This table brings together the density and volume per atom of 9 crystals of space group P-6m2 that contain carbon. The numbers come from calculations with PBE in SIESTA 5.4.2. One column, the mean atomic mass, is simply worked out from the formula rather than calculated. Measured volumes are usually slightly smaller than those from PBE, so measured densities tend to be slightly higher. Not every crystal here is known to be makeable. Calculations of this kind can't settle that, and some exist only on paper.

```
crystal    density (g/cm³)  mean atomic mass (u)  volume per atom (Å³)
WMo6C7                9.58                  60.3                10.445
Nb4C3N                7.61                  52.7                11.507
NaZnCO3F              3.37                  23.9                11.766
TaNb3C4               7.93                  63.5                13.284
Sc2Zn2P2C             4.04                  42.1                17.304
Zr4CdSnC2             7.01                  77.5                18.349
K2Zn2CO               3.49                  39.5                18.788
Na6SeC                2.03                  28.6                23.370
Ba2Ag2SeC             6.28                  96.9                25.622
```

The density spans from 2.03 g/cm³ for Na6SeC up to 9.58 g/cm³ for WMo6C7. The density and the mean atomic mass follow each other fairly well. A higher density usually means a higher mean atomic mass. Not every crystal fits, though. WMo6C7 has a density of 9.58 g/cm³ against 6.28 g/cm³ for Ba2Ag2SeC, but its mean atomic mass, at 60.3 u, is lower than the 96.9 u of Ba2Ag2SeC. Why is Ba2Ag2SeC less dense than WMo6C7 when its atoms are heavier? Each atom takes up more room (25.622 Å³ against 10.445 Å³), and that outweighs the extra mass. The 3 crystals that contain zinc have a mean density of 3.63 g/cm³, compared with 6.74 g/cm³ for the rest.